I computed the distance to the site's neighbours and change in volume per atom of 10 point defects in crystals that contain aluminium at the SevenNet-0 level with SevenNet 0.13.0, and the table below summarizes the values.

| crystal | crystal structure | defect | mean distance to neighbours (Å) | change in volume (%) |
|---|---|---|---|---|
| Zr2AlN | P6_3/mmc | Sn-doped, cell of 32 atoms | 3.16 | 0.564 |
| AlHO2 | Pnma | 12.5% Mg | 2.06 | 3.457 |
| MnAlIn | Fmmm | 12.5% Ge | 2.81 | 0.265 |
| Al5InN6 | P3m1 | 4.17% C | 1.95 | 0.664 |
| AlGaInSb3 | Cm | Si-doped, cell of 24 atoms | 2.67 | -2.086 |
| VAl3 | I4/mmm | 11.1% Cr | 2.74 | -0.443 |
| CaAl2 | cubic Laves | 25% Zr | 3.26 | -5.640 |
| TaNbAl6 | C2/m | 4.17% Sn | 2.92 | 1.242 |
| EuAl2Si2 | P-3m1 | 16.7% Bi | 2.89 | 6.240 |
| Al3Rh | P4/mmm | Zn-doped, cell of 32 atoms | 2.73 | 0.794 |

I obtain the largest distance to the site's neighbours for CaAl2 with 25% Zr, with 3.26 Å, and the smallest for Al5InN6 with 4.17% C, with 1.95 Å. The distance to the site's neighbours and the change in volume per atom do not appear to be related in any clear way here. Although their distances to the site's neighbours are almost equal, at 2.92 Å for TaNbAl6 with 4.17% Sn and 2.89 Å for EuAl2Si2 with 16.7% Bi, the change in volume per atom differs clearly: 1.242 % against 6.240 %.